Mean nearest-neighbour distance and band gap of crystals of space group Amm2

Here are calculated values for 16 crystals of space group Amm2, covering mean nearest-neighbour distance and band gap, obtained with r2SCAN+D3(BJ) using VASP. The mean atomic mass column comes straight from the chemical formula rather than from the calculations.

| crystal | mean nearest-neighbour distance (Å) | band gap (eV) | mean atomic mass (u) |
|---|---|---|---|
| Al3B5N8 | 1.51 | 3.1 | 15 |
| GaBAsN | 1.67 | 1.8 | 42 |
| AlBAsN | 1.66 | 1.6 | 32 |
| InBAsN | 1.72 | 1.3 | 54 |
| MgZn2CdO4 | 1.98 | 1.2 | 41 |
| B3PN2 | 1.56 | 1.0 | 15 |
| Al3GaSb2As2 | 2.52 | 0.8 | 68 |
| Al3InSb2As2 | 2.55 | 0.7 | 74 |
| Hg8Te6SeS | 2.71 | 0.0 | 155 |
| Ga2In2Sb3P | 2.58 | 0.0 | 96 |
| AlB5P2N4 | 1.56 | 0.0 | 17 |
| Ge7Sn | 2.47 | 0.0 | 78 |
| AgAu2Sn | 2.89 | 0.0 | 155 |
| Ga3PN2 | 2.01 | 0.0 | 45 |
| GaB5P2N4 | 1.56 | 0.0 | 20 |
| InB5P2N4 | 1.58 | 0.0 | 24 |

As a rough rule in this table, the mean nearest-neighbour distance is larger for crystals whose mean atomic mass is higher, although not every pair follows it. The trend breaks for GaBAsN relative to MgZn2CdO4, where a higher mean atomic mass (42 u rather than 41 u) comes with a mean nearest-neighbour distance that is smaller, namely 1.67 Å rather than 1.98 Å. For AlBAsN 1.66 Å, GaBAsN 1.67 Å, InBAsN 1.72 Å the mean nearest-neighbour distance goes up with each step down the group.